**Crystals of four elements: maximum zone-centre phonon frequency without LO shift and elastic constant C11**

This table contains 10 crystals of four elements with their maximum zone-centre phonon frequency without LO shift and elastic constant C11, calculated with CHGNet 0.3.0 in the chgnet package.

```json
[
  {"crystal": "Hf2TiNbO8 (P-42m)", "max. phonon at Γ, no LO shift (cm⁻¹)": 693.5, "C11 (GPa)": 288.45},
  {"crystal": "Sr2VAlO6 (Fm-3m)", "max. phonon at Γ, no LO shift (cm⁻¹)": 645.8, "C11 (GPa)": 232.08},
  {"crystal": "La2YAlO6 (R-3)", "max. phonon at Γ, no LO shift (cm⁻¹)": 663.6, "C11 (GPa)": 224.94},
  {"crystal": "AlFe2BiO6 (R3)", "max. phonon at Γ, no LO shift (cm⁻¹)": 641.9, "C11 (GPa)": 220.51},
  {"crystal": "Sc2NiSnO6 (P-6m2)", "max. phonon at Γ, no LO shift (cm⁻¹)": 658.1, "C11 (GPa)": 206.41},
  {"crystal": "Li2NbBiO6 (R3)", "max. phonon at Γ, no LO shift (cm⁻¹)": 733.2, "C11 (GPa)": 159.47},
  {"crystal": "Sr2MnSiO6 (P-3m1)", "max. phonon at Γ, no LO shift (cm⁻¹)": 723.5, "C11 (GPa)": 143.96},
  {"crystal": "RbKPt2O3 (R-3m)", "max. phonon at Γ, no LO shift (cm⁻¹)": 705.0, "C11 (GPa)": 80.95},
  {"crystal": "NiSnPF (P4/mmm)", "max. phonon at Γ, no LO shift (cm⁻¹)": 329.7, "C11 (GPa)": 70.14},
  {"crystal": "MgCd3Sn4O8 (P3m1)", "max. phonon at Γ, no LO shift (cm⁻¹)": 444.8, "C11 (GPa)": 51.58}
]
```

Maximum zone-centre phonon frequency without LO shift ranges from 329.7 cm⁻¹ for NiSnPF to 733.2 cm⁻¹ for Li2NbBiO6. The values of maximum zone-centre phonon frequency without LO shift give no clear indication of elastic constant C11 here. The 3 crystals that contain tin have a mean maximum zone-centre phonon frequency without LO shift of 477.5 cm⁻¹. For the others, the mean is 686.6 cm⁻¹.